The table lists the volume per atom, degree of spin polarisation near the Fermi level and maximum atomic spin moment of 6 crystals that contain ruthenium, calculated with PBE in CP2K. PBE usually gives volumes slightly larger than measured ones. The calculated densities are therefore slightly too low.

| crystal | volume per atom (Å³) | degree of spin polarisation (%) | max. spin moment of an atom (μB) |
|---|---|---|---|
| PdRuSi (P-62m) | 14.26 | 7.45 | 0.2 |
| La2AlRuO6 (R-3) | 12.00 | 93.76 | 0.8 |
| Sr2TaRuO6 (C2/m) | 12.88 | 87.92 | 0.8 |
| Ca2TiRuO6 (I4/m) | 11.68 | 95.28 | 1.4 |
| ZrRuPb2O6 (Pmm2) | 13.94 | 62.13 | 1.4 |
| BaSrRuSnO6 (I-4) | 13.98 | 93.86 | 1.5 |

The values of volume per atom span from 14.26 Å³ for PdRuSi down to 11.68 Å³ for Ca2TiRuO6. Most crystals with a larger volume per atom show a lower degree of spin polarisation near the Fermi level. An exception appears when BaSrRuSnO6 is compared with Sr2TaRuO6. With a volume per atom of 13.98 Å³ against 12.88 Å³, BaSrRuSnO6 has the larger volume per atom, while its degree of spin polarisation near the Fermi level (93.86 %) is higher than that of Sr2TaRuO6 (87.92 %).